# Calculated minimum direct gaps of crystals of space group Amm2 that contain oxygen

This table gives minimum direct gaps for 10 crystals of space group Amm2 that contain oxygen. The values are not measured. They were calculated with PW91, using VASP 6.6.1. All structures had first been relaxed with PBEsol. The properties were then calculated with another method. Only the mean atomic mass does not come from the calculations. It is computed from the formula.

```
crystal    mean atomic mass (u)  minimum direct gap (eV)
Sr2ZrPbO6                  57.0                     1.41
SrHf2PbO6                  74.8                     3.60
BaSrHf2O6                  67.8                     3.08
K2TiWO6                    40.6                     1.09
Sr2ZrTiO6                  41.0                     3.16
Hf3SnO8                    65.2                     3.13
BaSrTi2O6                  41.7                     2.12
Hf3TiO8                    59.3                     2.87
K2TiMoO6                   31.8                     1.33
ZrHf3O8                    62.9                     4.51
```

The largest minimum direct gap in the table belongs to ZrHf3O8 (4.51 eV), and the smallest to K2TiWO6 (1.09 eV). The minimum direct gap and the mean atomic mass tend to rise together: a larger minimum direct gap usually goes with a higher mean atomic mass. Sr2ZrTiO6 and Hf3TiO8 do not follow this tendency. Sr2ZrTiO6 has the larger minimum direct gap (3.16 eV against 2.87 eV), but its mean atomic mass is lower (41.0 u against 59.3 u). The minimum direct gap of Sr2ZrTiO6 is 3.16 eV and that of Hf3SnO8 is 3.13 eV, almost the same. Their mean atomic masses, 41.0 u and 65.2 u, differ clearly. Whether each of these crystals can be made is not something this kind of calculation can tell. Some of them exist only on paper.